### Computed band gap and density for crystals that contain sulfur

We calculate band gap and density for 11 crystals that contain sulfur with PBEsol, running the unnamed code, and list the results below.

| crystal | band gap (eV) | density (g/cm³) |
|---|---|---|
| PbSeS (P4/mbm) | 0.0 | 7.18 |
| Ni3Sn2S2 (R-3m) | 0.0 | 7.17 |
| ZrS (P4/nmm) | 0.0 | 5.92 |
| Mg2ZnHgS4 (P4mm) | 0.0 | 5.11 |
| TaNb3S8 (Cmmm) | 0.0 | 5.01 |
| Cd6SeS5 (Cm) | 0.9 | 5.01 |
| Sn4TeSeS6 (R3m) | 0.2 | 4.88 |
| LaCS (C2/m) | 1.3 | 4.78 |
| W2S5O (C2/m) | 0.0 | 4.33 |
| MgZn3TeS3 (P3m1) | 0.3 | 4.17 |
| Mg2TeS (Cm) | 1.9 | 3.16 |

The band gap and the density tend to move in opposite directions: a larger band gap usually comes with a lower density. Not every pair follows the pattern. For Cd6SeS5 and W2S5O, the band gaps are 0.9 eV and 0.0 eV, so Cd6SeS5 has the larger band gap, yet the densities are 5.01 g/cm³ and 4.33 g/cm³, and the density of Cd6SeS5 is the higher one. Among these crystals, PbSeS shows the highest density (7.18 g/cm³), while Mg2TeS shows the lowest (3.16 g/cm³). We split the table: 3 crystals contain tellurium and average 4.07 g/cm³ for the density, the remaining ones 5.56 g/cm³.